## Band gap and lattice parameter c of crystals of space group I-4

The table below lists the band gap and lattice parameter c of 11 crystals of space group I-4, all calculated with r2SCAN+SOC in the unnamed plane-wave code.

```
crystal,band gap (eV),c (Å)
LiCuHgPbTe4,0.00,12.4589
In2AgAuS4,0.16,11.4053
In2CuAgS4,0.43,11.3529
Cu2ZnSnS4,0.47,10.8214
ZnCuAgSnS4,0.52,11.0378
InCu2BSe4,0.91,10.8365
ZnAg2SnS4,0.95,10.8628
HfZnCu2Se4,1.28,11.4146
Cd2SiGeP4,1.61,10.6534
LiGaSnS4,2.75,10.1775
ZrHf2TiO8,3.89,10.4195
```

Of the crystals in the table, ZrHf2TiO8 had the largest band gap, at 3.89 eV, and LiCuHgPbTe4 the smallest band gap, at 0.00 eV. A larger band gap tended to go with a smaller lattice parameter c in this set. HfZnCu2Se4 did not follow this tendency. Its band gap was larger than that of Cu2ZnSnS4 (1.28 eV against 0.47 eV), yet its lattice parameter c was larger, at 11.4146 Å against 10.8214 Å. Among the crystals in the table, 6 contain copper. Their mean band gap came to 0.60 eV, while the remaining crystals averaged 1.87 eV.